Crystals of space group C2/m: bulk modulus, longitudinal speed of sound and transverse speed of sound

The table lists the bulk modulus, longitudinal speed of sound and transverse speed of sound of 15 crystals of space group C2/m. All values were calculated with PET-OMAD-S in UPET 0.3.1.

| crystal | bulk modulus (GPa) | longitudinal speed of sound (km/s) | transverse speed of sound (km/s) |
|---|---|---|---|
| KHgS | 29.3 | 2.8 | 1.355 |
| ZrTiSn2S8 | 38.7 | 4.3 | 2.502 |
| ZrHfTi2S8 | 44.6 | 4.4 | 2.622 |
| Pb7SeS6 | 52.6 | 3.3 | 1.784 |
| GaAlSb2 | 57.1 | 3.8 | 1.973 |
| Ge4TeSe2S | 62.1 | 4.3 | 2.397 |
| AlGaS3 | 76.7 | 6.2 | 3.486 |
| ZrBe | 96.7 | 5.5 | 3.016 |
| Be3Cu | 128.5 | 7.3 | 4.218 |
| YSc2N3 | 187.8 | 8.7 | 5.316 |
| Hf3Ti4N7 | 259.9 | 7.0 | 3.982 |
| HfTaC2 | 268.4 | 6.0 | 3.492 |
| TaNb5C2N4 | 294.2 | 7.2 | 3.865 |
| Mo6C5 | 313.4 | 7.6 | 4.092 |
| W3Mo5N8 | 355.6 | 7.2 | 4.139 |

Of all entries, YSc2N3 shows the highest longitudinal speed of sound, 8.7 km/s. At the other end is KHgS, with 2.8 km/s. A higher transverse speed of sound usually goes with a higher longitudinal speed of sound in this table. Be3Cu goes against this. Its transverse speed of sound is higher than that of Mo6C5 (4.218 km/s against 4.092 km/s). Yet its longitudinal speed of sound is lower (7.3 km/s against 7.6 km/s). The 6 crystals that contain sulfur have a mean longitudinal speed of sound of 4.2 km/s. The rest average 6.7 km/s.

Calculations like these do not tell whether a crystal can actually be made. Several of the crystals here exist only on paper.